The net spin moment per atom outside the frozen 4f shells, volume per atom and lattice parameter c below were calculated for 7 crystals of space group P6_3/mcm that contain bismuth with PBE, using VASP 6.6.1. The mean atomic mass column is derived from the formula, not computed.

| crystal | net moment per atom, without frozen 4f (μB) | mean atomic mass (u) | volume per atom (Å³) | c (Å) |
|---|---|---|---|---|
| Dy3CoBi5 | 0.000 | 176.8 | 27.0 | 6.57 |
| Tb5CoBi3 | 0.023 | 164.5 | 27.3 | 6.50 |
| Tb5MnBi3 | 0.335 | 164.1 | 27.5 | 6.46 |
| Tb3MnBi5 | 0.373 | 175.2 | 27.9 | 6.49 |
| Sm3VBi5 | 0.158 | 171.9 | 28.5 | 6.53 |
| Nd3MnBi5 | 0.382 | 170.3 | 29.3 | 6.56 |
| Pr3MnBi5 | 0.383 | 169.2 | 29.8 | 6.58 |

A larger net spin moment per atom outside the frozen 4f shells tends to go with a larger volume per atom. Tb5MnBi3 and Sm3VBi5 are an exception. With 0.335 μB against 0.158 μB, Tb5MnBi3 has the larger net spin moment per atom outside the frozen 4f shells, yet its volume per atom of 27.5 Å³ is smaller than the 28.5 Å³ of Sm3VBi5. Averaged over the 4 crystals that contain manganese, the net spin moment per atom outside the frozen 4f shells is 0.368 μB. For the others it is 0.060 μB. The largest net spin moment per atom outside the frozen 4f shells belongs to Pr3MnBi5 at 0.383 μB, the smallest net spin moment per atom outside the frozen 4f shells to Dy3CoBi5 at 0.000 μB.